## Crystals with the Heusler structure: heat capacity at 300 K, lattice parameter a and entropy at 298 K

So far, 8 crystals with the Heusler structure have been calculated with PBEsol in VASP, and their heat capacity at 300 K, lattice parameter a and entropy at 298 K are listed in the table.

```
crystal  isobaric heat capacity at 300 K (J/(K·mol of atoms))   a (Å)  entropy at 298 K (J/(K·mol of atoms))
RuWGe2                                                  25.68  6.1146                                  39.25
HfAlPd2                                                 24.89  6.3472                                  41.19
Li2MgPb                                                 23.77  6.7282                                  32.76
Mg2AgRh                                                 24.00  6.3349                                  32.70
MgScAg2                                                 24.86  6.6552                                  38.68
LuTiRu2                                                 24.28  6.3287                                  33.13
LiGa2Rh                                                 23.49  5.9897                                  31.93
ScGaPd2                                                 25.05  6.2973                                  38.93
```

As far as this table goes, knowing the lattice parameter a says little about the heat capacity at 300 K.